**Lattice parameter a and lattice parameter b for a set of crystals of space group Ama2 that contain gold**

For 6 crystals of space group Ama2 that contain gold, the table gives the lattice parameter a and lattice parameter b. The calculations used PBEsol as implemented in VASP 6.6.1. The mean atomic mass needs no calculation. It follows from the formula.

| crystal | a (Å) | mean atomic mass (u) | b (Å) |
|---|---|---|---|
| AuPd2Sn | 4.6734 | 132 | 10.01 |
| Ni2AuSn | 4.4244 | 108 | 9.74 |
| Ag2AuSn | 4.7383 | 133 | 10.34 |
| Zr2TaAu | 5.3391 | 140 | 7.58 |
| Cu2AuSn | 4.3220 | 111 | 10.16 |
| ZrTa2Au | 5.2582 | 163 | 7.50 |

In general, a higher mean atomic mass goes with a larger lattice parameter a, with some exceptions. For Cu2AuSn and Ni2AuSn the order is not as expected. Cu2AuSn has a higher mean atomic mass (111 u against 108 u) and a smaller lattice parameter a (4.3220 Å against 4.4244 Å). At 5.3391 Å, the lattice parameter a of Zr2TaAu is the largest in the set. The lattice parameter a of Cu2AuSn is the smallest, at 4.3220 Å.